# Table of electron affinity and minimum direct gap: films that contain tellurium

The following 11 films that contain tellurium were calculated with HSEsol in VASP, and the table reports their electron affinity and minimum direct gap. Before these calculations, all structures were relaxed with PBEsol.

| crystal | crystal structure | film | electron affinity (eV) | minimum direct gap (eV) |
|---|---|---|---|---|
| BaTe(110) | rock salt | 4.9 Å | 1.9 | 3.1 |
| Zn2TeSe(11-20) | P3m1 | 4.1 Å | 2.8 | 3.6 |
| RbInTe2(101) | – | 8 Å, Rb at the surface | 3.1 | 2.2 |
| RbK2In3Te6(101) | – | 8 Å, K at the surface | 3.2 | 2.2 |
| RbHfAgTe3(010) | P2_1/m | 4.2 Å | 3.5 | 2.2 |
| Sc2GeTe2Se2(010) | Imm2 | 8.5 Å | 3.9 | 1.4 |
| Ge4SnTe5(010) | Cm | 8.4 Å | 4.0 | 1.1 |
| HgTe(110) | zinc blende | 9.2 Å | 4.1 | 1.2 |
| GeTe(11-20) | R3m | 22.9 Å | 4.2 | 0.7 |
| Pb2TeSe(010) | – | 8 Å, Se at the surface | 4.3 | 0.9 |
| Pb4TeSe3(100) | C2/m | 21.4 Å | 4.5 | 1.0 |

In general, the electron affinity falls as the minimum direct gap rises, though not in every case. The trend does not hold for Pb4TeSe3(100) and GeTe(11-20). Although the minimum direct gap of Pb4TeSe3(100) is larger (1.0 eV compared with 0.7 eV), its electron affinity of 4.5 eV is larger than the 4.2 eV of GeTe(11-20).